Below are 6 films with (100) faces with their work function, density of states near the Fermi level and maximum atomic spin moment, all computed at the r2SCAN+rVV10 level using the unnamed plane-wave code. Geometries were relaxed with PBEsol before the runs reported here.

```
crystal        crystal structure                     film  work function (eV)  DOS within 0.2 eV of the Fermi level (states/eV per atom)  max. spin moment of an atom (μB)
CaCo2P2(100)              I4/mmm                    7.6 Å                 4.2                                                        0.5                              0.00
TiNbO4(100)                I-4m2                    5.9 Å                 3.4                                                        0.2                              0.15
LaFeSi(100)               P4/nmm                    4.0 Å                 2.9                                                        0.5                              1.66
Co4Pd3(100)                    –  10 Å, Pd at the surface                 4.6                                                        0.8                              2.15
Co4Pd2Pt(100)                  –  10 Å, Pt at the surface                 5.2                                                        0.8                              2.16
MgMnGe(100)               P4/nmm                    3.8 Å                 4.0                                                        0.6                              3.33
```

In this set, the maximum atomic spin moment is largest for MgMnGe(100) (3.33 μB) and smallest for CaCo2P2(100) (0.00 μB). Looking across the table, maximum atomic spin moment and density of states near the Fermi level mostly move together, a larger maximum atomic spin moment usually meaning a higher density of states near the Fermi level. MgMnGe(100) runs against this trend: its maximum atomic spin moment is larger than that of Co4Pd3(100) (3.33 μB against 2.15 μB), yet its density of states near the Fermi level, at 0.6 states/eV per atom, is lower than the 0.8 states/eV per atom of Co4Pd3(100).